## Calculated formation energy, Young's modulus, elastic constant C44 and Poisson's ratio across crystals that contain iron

Here we have 9 crystals that contain iron. Their formation energy, Young's modulus, elastic constant C44 and Poisson's ratio were computed with PET-OMat-S, using UPET 0.3.1.

| crystal | structure | formation energy (eV/atom) | Young's modulus (GPa) | C44 (GPa) | Poisson's ratio |
|---|---|---|---|---|---|
| Fe2Co5Ni | P4/mmm | 0.0226 | 158.92 | 88.2 | 0.34 |
| Ga3Fe3Co4Ni2 | P-3m1 | −0.2123 | 124.56 | 43.7 | 0.38 |
| MnFeCo2 | I-4m2 | 0.0355 | 240.12 | 155.3 | 0.19 |
| VFeAs2 | P-3m1 | −0.2535 | 144.84 | 138.6 | 0.31 |
| TlFe3Se3 | P6_3/m | −0.2999 | 24.99 | 8.5 | 0.34 |
| Mn2FeCo | F-43m | 0.0443 | 163.85 | 123.5 | 0.34 |
| Fe6CoPt | P4/mmm | −0.0575 | 187.63 | 108.5 | 0.31 |
| YNbFe4 | F-43m | −0.0329 | 128.92 | 53.7 | 0.32 |
| Li2FeTe2 | P-4m2 | −0.4958 | 30.08 | 8.9 | 0.30 |

At one end of the elastic constant C44 range we find MnFeCo2 with 155.3 GPa, and at the other end TlFe3Se3 with 8.5 GPa. On the whole, the elastic constant C44 follows the Young's modulus: a crystal with a higher Young's modulus usually has a higher elastic constant C44. Look at Fe6CoPt and VFeAs2 to see that the rule is not strict: Fe6CoPt has a higher Young's modulus (187.63 GPa against 144.84 GPa), but a lower elastic constant C44 (108.5 GPa against 138.6 GPa). If we split the table, the 5 crystals that contain cobalt average 103.8 GPa in elastic constant C44, the remaining ones 52.4 GPa.